# Table of minimum optical phonon frequency and Young's modulus for crystals of three elements

This exercise uses calculated data for 12 crystals of three elements. The table gives minimum optical phonon frequency and Young's modulus, obtained with PET-OMAD-S in UPET.

```
crystal	min. optical phonon at Γ (cm⁻¹)	Young's modulus (GPa)
GaInS3 (P6_3/mmc)	-142.0	67.77
SiSn8C (Imm2)	18.5	45.21
Pb2SeS (C2/m)	36.1	61.20
Pd2PtBi3 (R-3c)	51.9	76.51
Mg3VN3 (Cmcm)	56.4	171.37
Hf5GeN8 (F-43m)	66.9	257.70
TaPt2Si (Pmc2_1)	71.9	185.18
LuYAl6 (P4/mmm)	113.4	133.87
ZrMoO4 (P2_1)	135.3	214.99
Ti2Al5W (Pmm2)	139.9	181.20
YScN2 (C2)	149.1	316.16
MgCO3 (R-3c)	212.1	178.28
```

Next we compare the minimum optical phonon frequency with the Young's modulus. Crystals with a higher minimum optical phonon frequency mostly have a higher Young's modulus as well. MgCO3 and Hf5GeN8 run against this tendency. Although MgCO3 has the higher minimum optical phonon frequency (212.1 cm⁻¹, compared with 66.9 cm⁻¹ for Hf5GeN8), its Young's modulus of 178.28 GPa is lower than the 257.70 GPa of Hf5GeN8. Look at the column for the minimum optical phonon frequency. Its largest entry, 212.1 cm⁻¹, is that of MgCO3. Its smallest entry, -142.0 cm⁻¹, is that of GaInS3. Look at the signs of the phonon frequencies in the table. A negative value marks an imaginary frequency. Such a frequency tells us that this form of the structure is not stable.